# Table of density and effective hole mass, crystals that contain arsenic

Here are density and effective hole mass of 13 crystals that contain arsenic. Every number comes from a PBE calculation in GPAW.

```
crystal    structure  density (g/cm³)  hole mass (mₑ)
Sb2AsPO10         C2             4.49            2.37
CsCa4AsO3      P-6m2             2.97            1.98
FeAsO3           R3m             4.43            1.47
Li3LaAsP        P3m1             3.94            0.46
Al4AsP3        P-4m2             2.65            0.32
AlAuAsBr         R3m             5.85            0.29
AlB2AsP2       I-4m2             3.35            0.29
AlB2As3         Imm2             4.49            0.24
AlInBAs2P     C222_1             4.42            0.18
Mg3As2         P-3m1             3.43            0.16
AlIn4AsP4         Cm             4.43            0.14
MgGeAs2        I-42d             4.01            0.12
In2BAsP2        Imm2             4.85            0.10
```

Knowing the density of a crystal here tells you little about its effective hole mass.

The densities here are from PBE, which usually gives slightly too large volumes and therefore slightly too low densities.